### Crystals of space group Fm-3m: calculated elastic constant C11, effective electron mass and shear modulus

For 19 crystals of space group Fm-3m, the elastic constant C11, effective electron mass and shear modulus were calculated with PBEsol in VASP. The values are collected in the following table.

| crystal | C11 (GPa) | electron mass (mₑ) | shear modulus (GPa) |
|---|---|---|---|
| Na3Sb | 27 | 0.052 | 11.6 |
| BaCaSn2O6 | 298 | 0.188 | 92.5 |
| LuAl2BiO6 | 378 | 0.242 | 136.3 |
| Cs2AgAsBr6 | 51 | 0.248 | 12.2 |
| Cs2SnBr6 | 17 | 0.340 | 6.1 |
| Ba2MgTeO6 | 206 | 0.341 | 80.0 |
| SrHf2PbO6 | 365 | 0.363 | 97.9 |
| Sr6SnO8 | 174 | 0.378 | 54.5 |
| RbLiTa2O6 | 454 | 0.387 | 122.5 |
| Cs2LiAlH6 | 29 | 0.443 | 9.7 |
| KLaTi2O6 | 357 | 0.544 | 113.3 |
| SrMgTi2O6 | 355 | 0.552 | 106.6 |
| CaSiF6 | 177 | 0.620 | 28.4 |
| Sr6ZrO8 | 177 | 0.655 | 58.5 |
| Tl2SnF6 | 29 | 0.659 | 5.9 |
| Ca2NbAlO6 | 342 | 0.788 | 108.1 |
| Sr2FeH6 | 114 | 1.084 | 35.2 |
| KSbF6 | 42 | 1.109 | 5.5 |
| Cs2ReCl6 | 19 | 1.698 | 6.5 |

In general, a higher elastic constant C11 goes with a higher shear modulus, although the trend is not strict. The comparison of KSbF6 with Na3Sb departs from the trend: the elastic constant C11 is 42 GPa for KSbF6 and 27 GPa for Na3Sb, but the shear modulus is 5.5 GPa and 11.6 GPa, so KSbF6 has the lower value. A further exception is SrHf2PbO6 against Ca2NbAlO6: its elastic constant C11 is higher (365 GPa against 342 GPa), yet its shear modulus is lower (97.9 GPa against 108.1 GPa). The 10 crystals that contain oxygen have a mean shear modulus of 97.0 GPa, while the others average 13.5 GPa. With 136.3 GPa, the shear modulus of LuAl2BiO6 is the highest in the table. That of KSbF6, 5.5 GPa, is the lowest.